## Effective hole mass and density of crystals that contain sulfur

Using PBEsol in VASP, we obtained the effective hole mass and density of 15 crystals that contain sulfur. The table shows them.

```
crystal	structure	hole mass (mₑ)	density (g/cm³)
Cd3HgSeS3	Pm	0.144	5.734
Zn4Te3S	P-43m	0.201	5.487
Ag2GeS3	Cc	0.236	4.956
MgZnCd2Te2S2	P1	0.279	4.859
Pb6Te2SeS3	P3m1	0.305	6.527
MgZn3SeS3	R3m	0.375	3.945
AlGaAg2Se2S2	P-4	0.386	4.948
LaScS3	Pnma	0.417	4.230
CsLuS2	R-3m	0.480	5.760
Mg6TeSe3S2	Pm	0.528	3.067
Be2SeS	I-42d	0.531	3.458
Ga2S3	R-3c	0.557	4.358
KInS2	I-42d	0.720	3.197
NbBS4	I4_1/amd	0.931	3.769
NaLaS2	R-3m	1.457	3.790
```

In most cases, a higher density goes with a smaller effective hole mass. Compare CsLuS2 with MgZnCd2Te2S2. The density of CsLuS2 is higher, at 5.760 g/cm³ against 4.859 g/cm³. But its effective hole mass is larger, at 0.480 mₑ against 0.279 mₑ.

Compare NbBS4 and NaLaS2. Their densities, 3.769 g/cm³ and 3.790 g/cm³, are almost equal. Their effective hole masses, 0.931 mₑ and 1.457 mₑ, are clearly different. The effective hole mass is largest for NaLaS2, at 1.457 mₑ, and smallest for Cd3HgSeS3, at 0.144 mₑ.